## Calculated band gaps for crystals of space group Cm

I calculated the band gaps of 15 crystals of space group Cm with MS2, using GPAW 26.7.0, and the values are collected in the table below. The structures themselves come from an earlier relaxation with r2SCAN. The column with the mean atomic mass is taken from the formula, not from the calculations.

```
crystal	band gap (eV)	mean atomic mass (u)
Si4Ge5Sn2C	0.0	60.41
SiGe2Sn3	0.0	88.25
Si3Ge5	0.6	55.93
In8AsP7	0.9	75.64
AlGaIn2As3P	0.9	72.76
Ga3InN4	1.0	47.50
ScZnCuSe3	1.3	68.47
AlGaIn2O6	1.6	42.23
Zn4Se3S	1.8	66.31
Ga8AsP7	1.8	53.10
AlGa4AsP4	1.8	50.47
Al8AsP7	1.9	31.72
Y3AlN4	1.9	43.72
Sc2GeSnO7	3.9	35.75
KPH2SO3	5.3	19.02
```

When only one element is replaced by the next one down its group, I see the band gap decrease each time: Al8AsP7 1.9 eV, Ga8AsP7 1.8 eV, In8AsP7 0.9 eV. There is a loose tendency for crystals with a higher mean atomic mass to have a smaller band gap. One case that goes against this is Zn4Se3S and Ga3InN4: Zn4Se3S has the higher mean atomic mass of the two (66.31 u against 47.50 u), yet its band gap of 1.8 eV is larger than the 1.0 eV of Ga3InN4.